Crystals of space group P4/mmm and their calculated refractive index and birefringence

For 20 crystals of space group P4/mmm, the table reports refractive index and birefringence as obtained from calculations with PBEsol. These calculations were carried out in Quantum ESPRESSO 7.5. The mean atomic mass is included for reference. It is obtained from the formula rather than computed.

| crystal | mean atomic mass (u) | long-wavelength refractive index | birefringence, extraordinary less ordinary index |
|---|---|---|---|
| CsAlF4 | 39 | 1.51 | −0.0272 |
| NaLiH2 | 8 | 1.91 | −0.0139 |
| Rb2IBr | 94 | 1.79 | −0.0112 |
| CsRbIBr | 106 | 1.65 | −0.0082 |
| Cs2IBr | 118 | 1.83 | −0.0063 |
| RbNaF2 | 37 | 1.43 | −0.0053 |
| K2HBr | 40 | 1.65 | −0.0043 |
| Cs2ClF | 80 | 1.55 | −0.0035 |
| SnPbF4 | 67 | 1.91 | −0.0021 |
| Ba2ZrHfO6 | 64 | 2.19 | −0.0014 |
| CsRbCl2 | 72 | 1.56 | −0.0006 |
| BaSr2Ti3O9 | 40 | 2.54 | −0.0004 |
| NaLiBr2 | 47 | 1.79 | 0.0000 |
| Cs2BrCl | 95 | 1.76 | 0.0028 |
| K2BrCl | 48 | 1.68 | 0.0050 |
| NaAgBr2 | 73 | 2.17 | 0.0069 |
| CaMgF4 | 23 | 1.51 | 0.0080 |
| BaNa4S2Cl2 | 40 | 1.76 | 0.1262 |
| CsN3 | 44 | 1.65 | 0.4007 |
| KN3 | 20 | 1.57 | 0.4223 |

KN3 shows the highest birefringence in the table, with 0.4223. CsAlF4 lies at the other end, with -0.0272. The mean atomic mass and the birefringence do not appear to be related in any clear way in these data.